Calculations with PBE in the unnamed plane-wave code gave the minimum direct gap and elastic constant C12 of 11 crystals of space group P3m1, which are collected in this table.

| crystal | minimum direct gap (eV) | C12 (GPa) |
|---|---|---|
| Al2AsP | 1.868 | 50.24 |
| Mg2Zn4Se5S | 1.480 | 39.88 |
| ScInN2 | 1.391 | 110.27 |
| MgZn3O4 | 1.161 | 103.37 |
| Al3GaIn2P6 | 1.135 | 48.57 |
| Al3GaIn2N6 | 1.024 | 102.80 |
| GaBP2 | 0.950 | 46.85 |
| Zn6TeSe5 | 0.385 | 39.11 |
| Al2SbAs | 0.262 | 36.30 |
| Cd3Te2Se | 0.249 | 28.05 |
| Al3GaIn2As6 | 0.238 | 39.45 |

In most cases, a higher elastic constant C12 went with a larger minimum direct gap. The tendency did not hold for Al3GaIn2N6 and Mg2Zn4Se5S. Al3GaIn2N6 had an elastic constant C12 of 102.80 GPa and a minimum direct gap of 1.024 eV, while Mg2Zn4Se5S had 39.88 GPa and 1.480 eV, so the higher elastic constant C12 came with the smaller minimum direct gap. The elastic constant C12 decreased at every step down the group in the series Al3GaIn2N6 102.80 GPa, Al3GaIn2P6 48.57 GPa, Al3GaIn2As6 39.45 GPa.